The table below lists the net spin moment per atom and density of states near the Fermi level of 10 films that contain silicon, all calculated with r2SCAN in VASP 6.6.1. All structures were taken from an earlier relaxation with PBEsol.

| crystal | crystal structure | film | net moment per atom (μB) | DOS within 0.2 eV of the Fermi level (states/eV per atom) |
|---|---|---|---|---|
| CoRuSi2(001) | P2_1 | 9.2 Å | 0.093 | 0.4 |
| HfCoIrSi2(110) | Cmme | 9.5 Å | 0.118 | 0.4 |
| Hf3TiTa2Si4(100) | – | 14 Å, Ti at the surface | 0.148 | 0.5 |
| VSi2(0001) | – | 10 Å, V at the surface | 0.258 | 0.4 |
| CdCoIrSi(110) | P4mm | 6.0 Å | 0.318 | 0.5 |
| NbCrSi4(0001) | – | 9 Å, Cr at the surface | 0.474 | 0.6 |
| CrFeSi4(110) | – | 8 Å, Cr at the surface | 0.660 | 0.6 |
| MnFeSi4(110) | – | 8 Å, Mn at the surface | 0.721 | 0.5 |
| ZrFe2Si2(100) | I4/mmm | 3.8 Å | 0.722 | 0.6 |
| Fe2Si(11-20) | P-3m1 | 7.8 Å | 1.333 | 0.7 |

The net spin moment per atom and the density of states near the Fermi level largely go together in this set: a larger net spin moment per atom usually comes with a higher density of states near the Fermi level. MnFeSi4(110) and NbCrSi4(0001) run against this pattern. MnFeSi4(110) has the larger net spin moment per atom (0.721 μB vs. 0.474 μB), and still its density of states near the Fermi level, 0.5 states/eV per atom, is lower than the 0.6 states/eV per atom found for NbCrSi4(0001). Fe2Si(11-20) has the largest net spin moment per atom in the table, at 1.333 μB, and CoRuSi2(001) has the smallest net spin moment per atom, at 0.093 μB. The 4 crystals that contain iron have a mean net spin moment per atom of 0.859 μB, compared with 0.235 μB for the rest.